### Values of lattice parameter a and density across crystals with the antifluorite structure

Below are calculated lattice parameter a and density for 17 crystals with the antifluorite structure. The method throughout is r2SCAN, and the code is GPAW.

| crystal | a (Å) | density (g/cm³) |
|---|---|---|
| Ir2P | 5.5526 | 16.117 |
| Ga2Pt | 5.9354 | 10.627 |
| Ag2O | 5.7126 | 8.257 |
| Cu2Ru | 5.7025 | 8.173 |
| Ag2Se | 6.3995 | 7.473 |
| Cu2Ge | 5.6361 | 7.410 |
| In2Bi | 7.4431 | 7.065 |
| Sn2C | 6.3053 | 6.609 |
| Zn2Sn | 6.3481 | 6.477 |
| V2Co | 5.5268 | 6.327 |
| In2Sn | 7.1668 | 6.286 |
| Ba2Si | 8.0226 | 3.894 |
| Cs2Se | 8.4496 | 3.796 |
| Mg2Cd | 6.6959 | 3.563 |
| Li2Sn | 6.5585 | 3.122 |
| Rb2S | 7.7566 | 2.889 |
| Na2S | 6.5229 | 1.868 |

- No crystal in the table has a density above that of Ir2P (16.117 g/cm³) or below that of Na2S (1.868 g/cm³).
- There is a rough trend in the table: a larger lattice parameter a mostly comes with a lower density.
- Take Ga2Pt (lattice parameter a 5.9354 Å, density 10.627 g/cm³) and V2Co (lattice parameter a 5.5268 Å, density 6.327 g/cm³). The first has the larger lattice parameter a, but its density is higher, which goes against the trend.
- A further exception comes from comparing Ba2Si with Na2S. For lattice parameter a, Ba2Si reaches 8.0226 Å and Na2S reaches 6.5229 Å, so the lattice parameter a of Ba2Si is larger. Even so, the density of Ba2Si (3.894 g/cm³) is higher than that of Na2S (1.868 g/cm³).
- For Ir2P the lattice parameter a is 5.5526 Å and the density is 16.117 g/cm³. For Cu2Ge the lattice parameter a is almost the same, 5.6361 Å, but the density is 7.410 g/cm³.